**Values of gap between filled and empty levels and substitution energy for silicon-doped crystals that contain sulfur**

This table gives calculated gap between filled and empty levels and substitution energy for 12 silicon-doped crystals that contain sulfur. The calculations used r2SCAN and were run in the unnamed plane-wave code.

| crystal | crystal structure | defect | gap between filled and empty levels (eV) | substitution energy (eV) |
|---|---|---|---|---|
| In2CS | P3m1 | Si-doped, +1% biaxial strain in the (0001) plane, cell of 36 atoms | 0.000 | 1.079 |
| InAg2BiS4 | Pmn2_1 | Si-doped, cell of 32 atoms | 0.000 | 0.395 |
| Cu2HgGeS4 | Pmn2_1 | Si-doped, cell of 32 atoms | 0.461 | −0.927 |
| GeS2 | Fdd2 | Si-doped, cell of 36 atoms | 2.790 | −1.018 |
| Y2CS | R-3m | Si-doped, cell of 28 atoms | 0.000 | 0.816 |
| CdS | zinc blende | Si-doped, cell of 32 atoms | 0.749 | 2.835 |
| Cu2ZnSnS4 | I-4 | Si-doped, cell of 32 atoms | 0.000 | 2.766 |
| PtS | P4_2/mmc | Si-doped, cell of 32 atoms | 0.019 | 1.981 |
| SnS2 | Fd-3m | Si-doped, cell of 24 atoms | 1.322 | −0.022 |
| Ag5PS4Cl2 | Amm2 | Si-doped, cell of 48 atoms | 0.000 | −0.588 |
| ZnS | R3m | Si-doped, cell of 30 atoms | 1.465 | 3.362 |
| ZnCu2GeS4 | I-42m | Si-doped, cell of 40 atoms | 0.901 | −0.895 |

A trend linking the gap between filled and empty levels to the substitution energy cannot be discerned among these values. Of the crystals listed, Si-doped ZnS has the highest substitution energy, at 3.362 eV, and Si-doped GeS2 has the lowest, at −1.018 eV. Averaged over the 3 crystals that contain germanium, the substitution energy is −0.947 eV. The remaining crystals give a mean of 1.403 eV. Each defect is neutral, and its energy is taken relative to the pure elements with which atoms are exchanged.